# Distance to the site's neighbours, maximum atomic spin moment and change in volume per atom of point defects in crystals that contain sulfur from calculation

The table lists the distance to the site's neighbours, maximum atomic spin moment and change in volume per atom of 7 point defects in crystals that contain sulfur, calculated with PBE in VASP.

\begin{tabular}{lrrrrr}
\hline
crystal & crystal structure & defect & mean distance to neighbours (Å) & max. spin moment of an atom (μB) & change in volume (\%) \\
\hline
Cs4SnS4 & P-43m & N-doped, cell of 36 atoms & 2.069 & 0.58 & 2.3 \\
CaS & zinc blende & P-doped, cell of 32 atoms & 2.832 & 0.31 & 0.8 \\
Co3Sn2S2 & R-3m & Br-doped, cell of 28 atoms & 2.347 & 0.59 & 2.0 \\
FeS2 & Pnnm & Br-doped, +2\% biaxial strain in the (001) plane, cell of 24 atoms & 2.434 & 0.21 & 1.2 \\
CsLaS2 & R-3m & P-doped, cell of 28 atoms & 2.996 & 0.29 & 0.6 \\
Co3S4 & Fd-3m & Zn-doped, cell of 28 atoms & 2.307 & 0.65 & 3.0 \\
Ca2ZrHfS6 & R3 & P-doped, cell of 30 atoms & 2.837 & 0.29 & 0.6 \\
\hline
\end{tabular}

The distance to the site's neighbours and the change in volume per atom tend to run in opposite directions: a larger distance to the site's neighbours usually comes with a smaller change in volume per atom. Zn-doped Co3S4 does not follow this tendency: its distance to the site's neighbours is larger than that of N-doped Cs4SnS4 (2.307 Å compared with 2.069 Å), yet its change in volume per atom is larger (3.0 % compared with 2.3 %).